**Table of lattice parameter a, bulk modulus and elastic constant C44 for crystals of space group Fm-3m that contain oxygen**

Below, 9 crystals of space group Fm-3m that contain oxygen are listed together with their lattice parameter a, bulk modulus and elastic constant C44. All values were obtained from calculations with PBEsol in VASP.

| crystal | a (Å) | bulk modulus (GPa) | C44 (GPa) |
|---|---|---|---|
| Ca2HfGeO6 | 7.7820 | 188.61 | 67.24 |
| Ba2HfTiO6 | 8.1121 | 176.59 | 106.70 |
| Sr2VAlO6 | 7.5774 | 185.53 | 138.41 |
| CaTi2SnO6 | 7.7493 | 190.42 | 93.53 |
| BaCaSn2O6 | 8.1529 | 156.13 | 86.39 |
| Rb2NbBiO6 | 8.2333 | 142.41 | 84.60 |
| Ba2CaWO6 | 8.3874 | 124.70 | 53.43 |
| K2TaAsO6 | 7.7046 | 194.93 | 128.77 |
| Ti2SnPbO6 | 7.8231 | 190.58 | 95.18 |

Values of lattice parameter a extend from 7.5774 Å, calculated for Sr2VAlO6, up to 8.3874 Å, calculated for Ba2CaWO6. In most cases, the bulk modulus is lower where the lattice parameter a is larger.

The tendency is not followed by Ti2SnPbO6 and Sr2VAlO6. Although the lattice parameter a of Ti2SnPbO6 is larger (7.8231 Å against 7.5774 Å), its bulk modulus is higher than that of Sr2VAlO6 (190.58 GPa against 185.53 GPa). The mean lattice parameter a is 8.2175 Å among the 3 crystals that contain barium and 7.8116 Å among the others.